On the formation energy, mean nearest-neighbour distance and density of states near the Fermi level of crystals that contain niobium

What follows is a table of 8 crystals that contain niobium together with their formation energy, mean nearest-neighbour distance and density of states near the Fermi level. The values are not measured but calculated, using PBEsol as implemented in CP2K. The mean atomic mass is listed alongside the calculated values, although it follows simply from the composition given by the formula.

```
crystal            formation energy (eV/atom)  mean atomic mass (u)  mean nearest-neighbour distance (Å)  DOS within 0.2 eV of the Fermi level (states/eV per atom)
Ta3NbRu4 (I4/mmm)                      -0.294                 130.0                                 2.70                                                       0.84
Ta3NbIr4 (I4/mmm)                      -0.569                 175.6                                 2.78                                                       0.75
NbS (WC type)                          -1.106                  62.5                                 2.51                                                       0.59
TaNbCN (Pmm2)                          -0.876                  75.0                                 2.23                                                       0.52
TiNbSi4 (Amm2)                         -0.560                  42.2                                 2.51                                                       0.42
CaNb2PbO6 (Amm2)                       -2.441                  52.9                                 2.14                                                       0.33
Nb2MoSi4Ge2 (Cm)                       -0.459                  59.9                                 2.66                                                       0.30
TaNbSe8 (P422)                         -0.544                  90.6                                 2.60                                                       0.26
```

The highest formation energy in the table belongs to Ta3NbRu4 and the lowest to CaNb2PbO6, the two values being -0.294 eV/atom and -2.441 eV/atom. Comparing the mean nearest-neighbour distance with the formation energy, one finds that the two mostly rise together, a larger mean nearest-neighbour distance going with a higher formation energy in most of the table. Compare Ta3NbIr4 and Nb2MoSi4Ge2. Although the mean nearest-neighbour distance of Ta3NbIr4 is larger (2.78 Å against 2.66 Å), its formation energy (-0.569 eV/atom) is lower than the -0.459 eV/atom of Nb2MoSi4Ge2.

The calculations leave open whether all of the crystals considered can be made, and a number of them exist only on paper.